**Layer spacing and energy above the bulk for sheets that contain hafnium**

For 9 sheets that contain hafnium, I calculated the layer spacing and energy above the bulk with PBE+D3(BJ), using GPAW. The values are collected below.

| crystal | form | layer spacing (Å) | energy above the bulk (J/m²) |
|---|---|---|---|
| Hf3TiSe8 | 2 layers | 6.0663 | 0.512 |
| HfTeS2 | 2 layers | 9.3780 | 0.538 |
| HfTaTe2Se2 | 3 layers | 6.3806 | 0.582 |
| Hf2PS2Cl | 4 layers | 5.7497 | 0.413 |
| HfTeSe | 3 layers | 6.3817 | 0.480 |
| Hf3TeSe5 | 2 layers | 6.2465 | 0.444 |
| ZrHfSe2S2 | 2 layers | 5.9319 | 0.436 |
| Hf2SeS3 | 2 layers | 5.9000 | 0.412 |
| HfCdCl6 | 2 layers | 5.9327 | 0.178 |

The largest layer spacing in the table belongs to HfTeS2 (9.3780 Å), and the smallest to Hf2PS2Cl (5.7497 Å). There is a general tendency for the layer spacing to be larger in crystals whose energy above the bulk is higher, with some departures. Compare Hf2PS2Cl with HfCdCl6. The energy above the bulk is 0.413 J/m² for Hf2PS2Cl and 0.178 J/m² for HfCdCl6, so it is higher for Hf2PS2Cl, yet the layer spacing of Hf2PS2Cl, 5.7497 Å, is smaller than the 5.9327 Å of HfCdCl6. Of the crystals listed, 4 contain tellurium. Their mean layer spacing is 7.0967 Å, while the others have a mean of 5.9161 Å.